We calculated the defect formation energy and maximum gap near the Fermi level of 19 lithium interstitials in crystals that contain oxygen with PBEsol, using the unnamed plane-wave code, and list them in the following table.

| crystal | crystal structure | defect | defect formation energy (eV) | max. gap near the Fermi level (eV) |
|---|---|---|---|---|
| CaCO3 | R-3c | Li interstitial, cell of 41 atoms | 1.1 | 2.76 |
| ZrO2 | P4_2/nmc | Li interstitial, cell of 49 atoms | 1.5 | 3.96 |
| ThHf2O6 | P-31m | Li interstitial, cell of 28 atoms | 0.6 | 4.44 |
| Li2CrO4 | Cmcm | Li interstitial, cell of 29 atoms | −1.3 | 2.33 |
| Cu2O | Pn-3m | Li interstitial, cell of 25 atoms | 0.1 | 0.40 |
| La5YO9 | Cm | Li interstitial, cell of 31 atoms | 1.8 | 3.20 |
| Al2Ga2SiO8 | C2/m | Li interstitial, cell of 40 atoms | 0.5 | 3.54 |
| SiO2 | P3_121 | Li interstitial, cell of 28 atoms | 1.3 | 5.46 |
| SrTiO3 | I4/mcm | Li interstitial, cell of 41 atoms | 0.8 | 2.13 |
| MnNiHO3 | Cmc2_1 | Li interstitial, cell of 25 atoms | −0.4 | 0.45 |
| Ba2ZrTiO6 | P4mm | Li interstitial, cell of 31 atoms | 1.0 | 2.70 |
| LiBiO3 | R-3 | Li interstitial, cell of 41 atoms | −2.6 | 1.18 |
| Ba2LaTaO6 | R-3 | Li interstitial, cell of 31 atoms | 1.7 | 3.73 |
| LiLa2FeO6 | R-3 | Li interstitial, cell of 41 atoms | −0.3 | 0.75 |
| SrSO3 | P2_1/m | Li interstitial, cell of 31 atoms | 1.5 | 4.16 |
| Ti2AlCuO6 | R3 | Li interstitial, cell of 41 atoms | 0.1 | 0.87 |
| Ba2ZrHfO6 | P4/mmm | Li interstitial, cell of 31 atoms | 1.7 | 3.39 |
| In2O3 | Pbcn | Li interstitial, cell of 41 atoms | 0.0 | 0.86 |
| SrZrTeO6 | P312 | Li interstitial, cell of 28 atoms | −1.5 | 2.50 |

In most cases, the larger the maximum gap near the Fermi level, the higher the defect formation energy. The trend does not hold for the Li interstitial in ThHf2O6 and the Li interstitial in La5YO9, among others: the Li interstitial in ThHf2O6 has the larger maximum gap near the Fermi level of the two (4.44 eV against 3.20 eV) but a lower defect formation energy (0.6 eV against 1.8 eV).

The Li interstitial in SrZrTeO6 and the Li interstitial in Cu2O likewise deviate from the trend. With 2.50 eV, the maximum gap near the Fermi level of the Li interstitial in SrZrTeO6 is larger than the 0.40 eV of the Li interstitial in Cu2O, but the defect formation energy of the Li interstitial in SrZrTeO6 is lower: −1.5 eV against 0.1 eV. The Li interstitial in LiBiO3 sits at the bottom of the defect formation energy range with −2.6 eV, and the Li interstitial in La5YO9 at the top with 1.8 eV. Each defect is neutral, and its energy assumes that atoms are exchanged with the pure elements.